**Crystals with the antifluorite structure: lattice parameter a and density from calculation**

The table lists the calculated lattice parameter a and density of 9 crystals with the antifluorite structure, obtained at the RPBE level with VASP. The average atomic mass came from the formula alone, not from the calculations.

```
crystal  mean atomic mass (u)  a (Å)  density (g/cm³)
In2Au                     142  6.785              9.1
Al2Au                      84  6.093              7.4
Al2Cu                      39  5.832              3.9
Sc2C                       34  5.699              3.7
Li2Se                      31  6.080              2.7
Mg2Si                      26  6.411              1.9
Li2O                       10  4.688              1.9
Na2S                       26  6.679              1.7
K2S                        37  7.629              1.6
```

The highest density belonged to In2Au (9.1 g/cm³), the lowest to K2S (1.6 g/cm³). Broadly, the crystals with the higher mean atomic masses were also those with the higher densities. Not every pair followed this tendency. K2S had the higher mean atomic mass (37 u against 26 u for Mg2Si), yet its density was lower: 1.6 g/cm³ against 1.9 g/cm³. Although the atoms of K2S were heavier, it was the less dense of the two. They occupied 37.0 Å³ each, compared with 22.0 Å³ in Mg2Si, and density is mean atomic mass over volume per atom.